### Calculated electron affinity, band gap and ionisation energy of sheets that contain selenium

For 8 sheets that contain selenium, the electron affinity, band gap and ionisation energy were calculated in GPAW at the HSE06@PBE level and are listed in the table. Structures come from an earlier relaxation with PBE+D3(BJ).

| crystal | form | electron affinity (eV) | band gap (eV) | ionisation energy (eV) |
|---|---|---|---|---|
| SnSe2 | parallel, Se over Sn | 5.3 | 1.05 | 6.373 |
| InSe | turned 180°, Se over Se | 4.3 | 1.83 | 6.125 |
| HfSe2 | 5 layers | 4.8 | 1.13 | 5.885 |
| HgSnSe2 | 3 layers | 4.6 | 1.16 | 5.768 |
| Bi2Se3 | 3 layers | 5.0 | 0.71 | 5.697 |
| Bi2TeSe2 | 3 layers | 4.6 | 1.07 | 5.683 |
| AlAuSe2 | 2 layers | 4.0 | 1.21 | 5.218 |
| WSe2 | 3 layers | 3.5 | 1.54 | 4.995 |

Crystals with a larger electron affinity mostly have a smaller band gap. An exception appears with SnSe2, whose electron affinity of 5.3 eV exceeds that of Bi2Se3 (5.0 eV). Its band gap, 1.05 eV, is nevertheless larger than that of Bi2Se3, 0.71 eV.